We start from a table of 15 point defects in crystals that contain oxygen. For each one it gives the maximum atomic spin moment and distance to the site's neighbours, as calculated with PBEsol in VASP.

| crystal | crystal structure | defect | max. spin moment of an atom (μB) | mean distance to neighbours (Å) |
|---|---|---|---|---|
| In2Si2O7 | C2/m | 4.76% N | 0.50 | 1.6760 |
| Li2CoNiO4 | Imma | Si-doped, cell of 32 atoms | 0.98 | 1.8103 |
| Sr2TiO4 | I4/mmm | V-doped, cell of 35 atoms | 0.75 | 1.9171 |
| HfTi2NbO8 | Cmm2 | N-doped, cell of 24 atoms | 0.00 | 1.9652 |
| TaNbO5 | Pmc2_1 | Hf-doped, cell of 28 atoms | 0.13 | 2.0049 |
| MgWO4 | P2/c | Nb-doped, cell of 24 atoms | 0.13 | 2.0122 |
| Mg2GeSnO6 | R3 | Ga-doped, cell of 40 atoms | 0.09 | 2.0169 |
| NaRhO2 | R-3m | 25% Ni | 0.94 | 2.0184 |
| HfTiO4 | Cm | 16.7% Nb | 0.27 | 2.0206 |
| Mg3GaInO6 | R3m | N-doped, cell of 33 atoms | 0.49 | 2.0331 |
| GaInO3 | R3c | 25% Zn | 0.14 | 2.0926 |
| NiAs2O4 | P4_2/mbc | Sn-doped, cell of 28 atoms | 1.52 | 2.1244 |
| AlFeBi2O6 | R3 | Sn-doped, cell of 40 atoms | 3.92 | 2.1706 |
| In2PO5 | P-1 | As-doped, cell of 32 atoms | 0.29 | 2.2294 |
| AlIn3O6 | R3 | Cd-doped, cell of 40 atoms | 0.10 | 2.2919 |

The distance to the site's neighbours ranges from 1.6760 Å for In2Si2O7 with 4.76% N up to 2.2919 Å for Cd-doped AlIn3O6. For this set, the distance to the site's neighbours and the maximum atomic spin moment appear to be unrelated.